### Computed minimum direct gap, electron affinity and ionisation energy in films that contain tellurium

For 6 films that contain tellurium, we collect here the minimum direct gap, electron affinity and ionisation energy as obtained from PBEsol+D3(BJ) calculations carried out in VASP. Structural relaxation had been carried out beforehand with PBE, and these structures were used without change.

```
crystal            crystal structure    film  minimum direct gap (eV)  electron affinity (eV)  ionisation energy (eV)
Hg5Te3Se2(11-20)                 R3m   9.2 Å                     0.63                    4.54                   5.164
MgHg2Te2Se(100)                I-4m2   6.9 Å                     0.81                    4.43                   5.242
ZnCdTe2(11-20)                   R3m   9.0 Å                     1.47                    3.87                   5.334
CdTe(10-10)                 wurtzite   4.0 Å                     1.67                    3.77                   5.441
Mg6Te2SeS3(10-10)               P31m  12.8 Å                     2.45                    3.52                   5.976
Ca2TeSe(11-20)                  R-3m   8.7 Å                     1.94                    2.72                   4.530
```

On the whole, the minimum direct gap is smaller where the electron affinity is larger, although the trend is not strict. An example of an exception is provided by Mg6Te2SeS3(10-10) and Ca2TeSe(11-20). The electron affinity is larger for Mg6Te2SeS3(10-10) (3.52 eV) than for Ca2TeSe(11-20) (2.72 eV), but the minimum direct gap is larger for Mg6Te2SeS3(10-10), at 2.45 eV against 1.94 eV.